### A table of formation energy and mean nearest-neighbour distance for crystals of space group P3m1

Here, 12 crystals of space group P3m1 are listed with their formation energy and mean nearest-neighbour distance. Each value was computed with PBEsol in CP2K 2026.2.

```
crystal	formation energy (eV/atom)	mean nearest-neighbour distance (Å)
Re7Mo3	0.15	2.72
Ge11Sn	0.04	2.52
Ga6SbAs3P2	-0.26	2.44
AlGaInSb3	-0.06	2.70
SiGe3	0.03	2.44
WMoN2	-0.34	1.98
LaAlInN3	-0.60	2.29
Cd4TeSeS2	-0.51	2.61
LaYO3	-3.48	2.31
Ti2MoCN2	-1.25	2.11
SiSn3	0.15	2.70
SiPb3	0.45	2.81
```

SiPb3 has a mean nearest-neighbour distance of 2.81 Å. This is the largest mean nearest-neighbour distance in the table. WMoN2 has the smallest mean nearest-neighbour distance, at 1.98 Å. Most crystals with a larger mean nearest-neighbour distance also show a higher formation energy. This does not have to hold for every pair. The trend does not hold for LaYO3 and WMoN2. LaYO3 has a mean nearest-neighbour distance of 2.31 Å, while WMoN2 has 1.98 Å. However, LaYO3 has a formation energy of −3.48 eV/atom, which is lower than the −0.34 eV/atom of WMoN2. Cd4TeSeS2 and SiGe3 are another exception. Cd4TeSeS2 has the larger mean nearest-neighbour distance, with 2.61 Å against 2.44 Å. Still, its formation energy of −0.51 eV/atom is lower than the 0.03 eV/atom of SiGe3.